## Band gap and ionisation energy of films with (11-20) faces

Below you'll find 12 films with (11-20) faces with their band gap and ionisation energy. These are calculated values. The method was LDA, run in VASP. The structures were not relaxed with the method used here. That step was done with r2SCAN.

```
crystal           crystal structure             film  band gap (eV)  ionisation energy (eV)
SrZn2N2(11-20)                P-3m1            3.6 Å           0.46                    3.46
Na2PdC2(11-20)                P-3m1            6.7 Å           0.56                    4.25
MgBe2As2(11-20)               P-3m1           15.1 Å           0.58                    4.65
Si2Ge(11-20)                   P3m1  7.8 Å, H-capped           1.13                    4.73
Ge5C(11-20)                    P3m1            3.8 Å           0.40                    4.89
AlGa4As5(11-20)                 R3m            8.1 Å           0.96                    5.24
Al3InBAs5(11-20)                R3m            3.9 Å           1.47                    5.52
B3AsP2(11-20)                  P3m1            9.8 Å           0.34                    5.59
SiC(11-20)                 wurtzite  4.6 Å, H-capped           3.50                    5.62
Zn2TeS(11-20)                   R3m            8.1 Å           1.73                    5.69
Zn2CdSe3(11-20)                P3m1            8.2 Å           1.52                    5.92
BaMgC2O6(11-20)                R-3m           10.1 Å           3.73                    6.82
```

Crystals with a higher ionisation energy mostly have a larger band gap as well. It is a tendency, not a strict rule. Against this, B3AsP2(11-20) has a higher ionisation energy than MgBe2As2(11-20) (5.59 eV against 4.65 eV). Its band gap, 0.34 eV, is smaller than that of MgBe2As2(11-20), 0.58 eV.

Ge5C(11-20) and Na2PdC2(11-20) also go against the tendency. With 4.89 eV against 4.25 eV, Ge5C(11-20) has the higher ionisation energy. Its band gap of 0.40 eV is still smaller than the 0.56 eV of Na2PdC2(11-20). The ionisation energy of BaMgC2O6(11-20) is the highest here, 6.82 eV. The ionisation energy of SrZn2N2(11-20) is the lowest, 3.46 eV. Similar ionisation energy doesn't mean similar band gap here. SiC(11-20) and Zn2TeS(11-20) have 5.62 eV and 5.69 eV for the first, and 3.50 eV and 1.73 eV for the second.